For 10 crystals of space group Cmc2_1, the band gap and mean nearest-neighbour distance were computed with optB88-vdW in SIESTA, and the results appear in the table.

| crystal | band gap (eV) | mean nearest-neighbour distance (Å) |
|---|---|---|
| Li2AgI3 | 3.1 | 2.794 |
| GeSnSe2 | 0.4 | 2.734 |
| RbKS3 | 1.2 | 2.590 |
| GeSnS2 | 0.9 | 2.545 |
| RbNaS3 | 1.1 | 2.538 |
| GeSnO2 | 1.5 | 2.033 |
| GeO | 1.8 | 1.991 |
| NaSi2N3 | 4.4 | 1.842 |
| LiSi2N3 | 5.2 | 1.787 |
| Al2BN3 | 4.9 | 1.710 |

No crystal in the table exceeded the mean nearest-neighbour distance of Li2AgI3, which came to 2.794 Å, and none fell below the 1.710 Å of Al2BN3. The mean nearest-neighbour distance and the band gap tended to move in opposite directions in this table. Not every pair followed this tendency. Li2AgI3 had the larger mean nearest-neighbour distance (2.794 Å against 2.538 Å for RbNaS3), yet its band gap was larger: 3.1 eV against 1.1 eV. Along the series GeSnO2 2.033 Å, GeSnS2 2.545 Å, GeSnSe2 2.734 Å, in which one element moved down a group of the periodic table, the mean nearest-neighbour distance rose at every step.